We calculated the density, volume per atom and band gap of 11 crystals that contain barium with AM05 in VASP 6.6.1. The results are collected in the table. Unlike the other columns, the mean atomic mass requires no calculation beyond the formula.

| crystal | density (g/cm³) | volume per atom (Å³) | mean atomic mass (u) | band gap (eV) |
|---|---|---|---|---|
| Ba2ZrTaO6 (P4/mmm) | 7.569 | 14.1 | 64.28 | 0.00 |
| BaFe2S4 (I4/m) | 4.566 | 19.6 | 53.89 | 0.00 |
| BaNaTiBiO6 (F-43m) | 6.420 | 13.3 | 51.32 | 0.75 |
| BaNaZrBiO6 (F-43m) | 6.415 | 14.4 | 55.65 | 1.40 |
| BaS3 (P-42_1m) | 4.008 | 24.2 | 58.38 | 1.43 |
| BaC2 (I4/mmm) | 3.949 | 22.6 | 53.78 | 1.49 |
| Ba2HfTiO6 (Fm-3m) | 7.395 | 13.4 | 59.70 | 2.41 |
| Ba2ZnWO6 (Fm-3m) | 7.739 | 13.3 | 61.99 | 2.87 |
| BaZrO3 (cubic perovskite) | 6.215 | 14.8 | 55.31 | 3.12 |
| BaZr2PbO6 (Pmm2) | 7.079 | 14.6 | 62.30 | 3.36 |
| BaO2 (Pnma) | 5.719 | 16.4 | 56.44 | 3.58 |

In general, the density is lower where the volume per atom is larger. Ba2ZrTaO6 and BaNaTiBiO6 run against this tendency. The volume per atom is 14.1 Å³ for Ba2ZrTaO6 and 13.3 Å³ for BaNaTiBiO6, but the density of Ba2ZrTaO6, 7.569 g/cm³, is higher than that of BaNaTiBiO6, 6.420 g/cm³. The higher density of Ba2ZrTaO6 comes from its mean atomic mass of 64.28 u, compared with 51.32 u for BaNaTiBiO6. This outweighs its larger volume per atom. The 8 crystals that contain oxygen have a mean volume per atom of 14.3 Å³. For the others, the mean is 22.1 Å³.